The table below gives the formation energy, lattice parameter c and lattice parameter b for 6 crystals of space group I2_12_12_1 that contain antimony. All numbers come from HSE06 calculations run in VASP 6.6.1.

```
crystal   formation energy (eV/atom)   c (Å)  b (Å)
MgSnSbP                      -0.2511  12.210  6.278
ZnSiBiSb                      0.0750  12.197  6.195
ZnGeSbP                      -0.0990  11.515  5.832
CdSiSbAs                     -0.0756  11.494  6.192
ZnSiSbAs                     -0.1270  11.447  5.883
ZnSiSbP                      -0.1311  11.241  5.781
```

The lattice parameter c and the lattice parameter b seem to rise together. There may be exceptions to this. The trend does not hold for ZnGeSbP and CdSiSbAs. ZnGeSbP has a lattice parameter c of 11.515 Å, while CdSiSbAs has 11.494 Å. However, ZnGeSbP has a lattice parameter b of 5.832 Å, which is smaller than the 6.192 Å of CdSiSbAs.